So far, 18 crystals of space group I4/mmm have been calculated with PET-OMat-S in UPET 0.3.1, and their density and volume per atom are listed in the table. The column of mean atomic masses follows from each formula and needs no calculation.

| crystal | density (g/cm³) | volume per atom (Å³) | mean atomic mass (u) |
|---|---|---|---|
| HfMo2CN2 | 10.45 | 10.874 | 68 |
| Ta3Nb4N7 | 10.95 | 10.968 | 72 |
| Cu3Ir | 12.58 | 12.637 | 96 |
| MgCu2 | 5.93 | 14.125 | 50 |
| CuPt3 | 18.25 | 14.761 | 162 |
| EuCo2Si2 | 6.98 | 15.508 | 65 |
| CaCo2Ge2 | 6.15 | 16.383 | 61 |
| CeCo2Ge2 | 8.14 | 16.462 | 81 |
| Nb2W2Mo | 12.80 | 16.854 | 130 |
| YCu2Ge2 | 7.07 | 16.976 | 72 |
| LaMn2Si2 | 5.94 | 17.060 | 61 |
| BaIr2B2 | 9.87 | 18.276 | 109 |
| Cu3AuCl4 | 6.00 | 18.306 | 66 |
| Rb3CoF6 | 3.67 | 19.403 | 43 |
| Zr2Zn | 6.69 | 20.516 | 83 |
| SrVAs2 | 5.44 | 22.008 | 72 |
| Li3AuBr4 | 4.97 | 22.447 | 67 |
| Tl2CdCl4 | 4.94 | 31.807 | 95 |

For volume per atom, the range runs from 10.874 Å³ for HfMo2CN2 up to 31.807 Å³ for Tl2CdCl4. Looking across the table, volume per atom tends to fall as density rises, although the trend is not strict. For BaIr2B2 and MgCu2, things go the other way: BaIr2B2 leads in density with 9.87 g/cm³ against 5.93 g/cm³, but its volume per atom is larger, at 18.276 Å³ compared with 14.125 Å³. The higher density of BaIr2B2 compared with MgCu2 comes from the mean atomic mass, 109 u against 50 u. That outweighs the larger volume per atom of BaIr2B2, since density is mean atomic mass divided by volume per atom. Although Li3AuBr4 and Tl2CdCl4 have nearly the same density (4.97 g/cm³ and 4.94 g/cm³), their volumes per atom differ clearly, at 22.447 Å³ and 31.807 Å³.